Calculated volume per atom, formation energy and density, crystals of space group Cmmm

I computed volume per atom, formation energy and density for 17 crystals of space group Cmmm with PBEsol, using VASP 6.6.1. The results are in the table. The mean atomic mass is not a calculated result. It follows from the formula.

```
crystal      volume per atom (Å³)  formation energy (eV/atom)  density (g/cm³)  mean atomic mass (u)
Co3NiSi8                   12.564                     −0.5765             5.07                 38.35
FeSnH2                     10.008                      0.4669             7.32                 44.14
Mn2Co2N                     9.920                     −0.1775             8.09                 48.35
HfNb3O8                    11.867                     −2.8423             6.82                 48.77
HfNb3S8                    20.319                     −1.0600             4.86                 59.47
HfTi2Si3                   15.104                     −0.5678             6.57                 59.75
W2MoS8O                    26.111                     −0.1089             3.90                 61.34
Y2AlGaNi8                  13.602                     −0.5180             7.57                 62.01
SrCaFe4As4                 16.465                     −0.5921             6.56                 65.08
La4PtO8                    14.088                     −2.7888             7.97                 67.59
YGa3Ni                     17.560                     −0.5361             6.75                 71.35
Cs2Sn2BrCl5                34.429                     −1.4604             3.67                 76.04
TiSnSe4                    24.626                     −0.5469             5.42                 80.41
HfNb3Se8                   23.383                     −0.7701             6.44                 90.75
HfW7N8                     10.323                     −0.2256            15.86                 98.59
CsScI4                     48.556                     −1.4776             3.91                114.24
CuIr                       13.225                      0.2136            16.06                127.88
```

The volume per atom is largest for CsScI4, with 48.556 Å³, and smallest for Mn2Co2N, with 9.920 Å³. A higher density tends to go with a smaller volume per atom, though not in every case. One exception: YGa3Ni has a higher density than Co3NiSi8, 6.75 g/cm³ against 5.07 g/cm³, but its volume per atom is larger, 17.560 Å³ against 12.564 Å³. YGa3Ni is denser than Co3NiSi8 even though its volume per atom is larger. Its atoms are heavier on average (71.35 u against 38.35 u). Since density is mean atomic mass over volume per atom, that accounts for the difference. Compare W2MoS8O and CsScI4: density 3.90 g/cm³ and 3.91 g/cm³, nearly equal. Volume per atom 26.111 Å³ and 48.556 Å³, clearly apart.